### Calculated distance to the site's neighbours, maximum gap near the Fermi level and change in volume per atom of point defects in crystals that contain tin

This table lists 11 point defects in crystals that contain tin together with their distance to the site's neighbours, maximum gap near the Fermi level and change in volume per atom, each computed with PBEsol as implemented in VASP 6.6.1.

| crystal | crystal structure | defect | mean distance to neighbours (Å) | max. gap near the Fermi level (eV) | change in volume (%) |
|---|---|---|---|---|---|
| Ba2TiSnO6 | P4mm | Ni-doped, cell of 40 atoms | 1.958 | 1.730 | −2.7 |
| Ag2SnPbSe4 | I-4 | Si-doped, cell of 32 atoms | 2.303 | 0.455 | −2.3 |
| SnS2 | I4_1/amd | Rh-doped, cell of 24 atoms | 2.357 | 1.020 | −2.1 |
| SnSO | P2_13 | Zr-doped, cell of 24 atoms | 2.070 | 0.533 | −0.1 |
| SiSnC2 | P3m1 | Pb-doped, cell of 48 atoms | 2.189 | 0.815 | 0.6 |
| Si2GeSnO8 | Pm | 12.5% Al | 1.910 | 2.312 | 1.0 |
| BaSnO3 | P4/mmm | 16.7% In, −3% biaxial strain in the (001) plane | 2.100 | 1.792 | 1.1 |
| Mg2SiSnN4 | C2 | Ge-doped, cell of 32 atoms | 1.873 | 2.063 | 1.3 |
| Si2SnO6 | C2 | Bi-doped, cell of 36 atoms | 2.108 | 2.154 | 1.3 |
| Sn3N4 | Fd-3m | Ce-doped, cell of 28 atoms | 2.309 | 0.228 | 2.3 |
| SnSiO4 | C222_1 | Ta-doped, cell of 24 atoms | 1.849 | 3.064 | 8.0 |

Across the table, the maximum gap near the Fermi level spans from 0.228 eV in Ce-doped Sn3N4 up to 3.064 eV in Ta-doped SnSiO4. In broad terms, the maximum gap near the Fermi level tends to be smaller where the distance to the site's neighbours is larger. One exception is Bi-doped Si2SnO6 relative to Ni-doped Ba2TiSnO6. The distance to the site's neighbours is 2.108 Å for Bi-doped Si2SnO6 and 1.958 Å for Ni-doped Ba2TiSnO6, but the maximum gap near the Fermi level of Bi-doped Si2SnO6, 2.154 eV, is larger than the 1.730 eV of Ni-doped Ba2TiSnO6.